# Crystals that contain molybdenum, calculated density of states near the Fermi level, mean nearest-neighbour distance and Fermi velocity

The following table gives density of states near the Fermi level, mean nearest-neighbour distance and Fermi velocity for 10 crystals that contain molybdenum. These are calculated values, obtained with the unnamed code at the PBEsol level.

```
crystal           DOS within 0.2 eV of the Fermi level (states/eV per atom)  mean nearest-neighbour distance (Å)  mean Fermi velocity (×10⁵ m/s)
HfMoC (P3m1)                                                            0.7                                2.167                             2.2
Cu2RuMo (P4/mmm)                                                        0.7                                2.555                             3.5
NiMo2 (fluorite)                                                        1.3                                2.462                             3.6
TiCu2Mo (Pmmm)                                                          1.0                                2.581                             3.7
TaMoC2 (R3m)                                                            0.6                                2.024                             3.8
NiPtMo (Imm2)                                                           0.7                                2.620                             4.2
TiMo (CsCl type)                                                        1.7                                2.708                             4.3
W3Mo (Cmmm)                                                             0.5                                2.720                             7.4
WMo2 (CdI2 type)                                                        0.6                                2.716                             7.7
NbW2Mo (Pmmm)                                                           0.4                                2.742                             7.7
```

At the top of the range for mean nearest-neighbour distance is NbW2Mo, with 2.742 Å. At the bottom is TaMoC2, with 2.024 Å. The data suggest that the Fermi velocity is generally higher for crystals with a larger mean nearest-neighbour distance. This does not hold for every pair. Cu2RuMo has the larger mean nearest-neighbour distance (2.555 Å against 2.024 Å for TaMoC2), yet its Fermi velocity is lower: 3.5 ×10⁵ m/s against 3.8 ×10⁵ m/s. Although the mean nearest-neighbour distance of TiMo (2.708 Å) is close to that of WMo2 (2.716 Å), their Fermi velocities differ markedly: 4.3 ×10⁵ m/s against 7.7 ×10⁵ m/s.